The values below were calculated, not measured. They cover densities of states near the Fermi level for 9 crystals of space group Pmm2 that contain phosphorus and were obtained with PBEsol in GPAW. The mean atomic mass needed no calculation beyond the formula.

| crystal | DOS within 0.2 eV of the Fermi level (states/eV per atom) | mean atomic mass (u) |
|---|---|---|
| Cd3BiP | 0.24 | 115 |
| Ta2ReMoP4 | 0.49 | 96 |
| Cd3AsP | 0.11 | 89 |
| InSbAsP | 0.28 | 86 |
| AlSbAsP | 0.24 | 64 |
| Al2InAuP4 | 0.35 | 61 |
| V2Sb2P3Cl3 | 0.67 | 54 |
| InFePN | 0.51 | 54 |
| In2B2AsP3 | 0.08 | 52 |

Sorting by density of states near the Fermi level gave no clear order in mean atomic mass. In density of states near the Fermi level, the table spanned 0.08 states/eV per atom (In2B2AsP3) to 0.67 states/eV per atom (V2Sb2P3Cl3).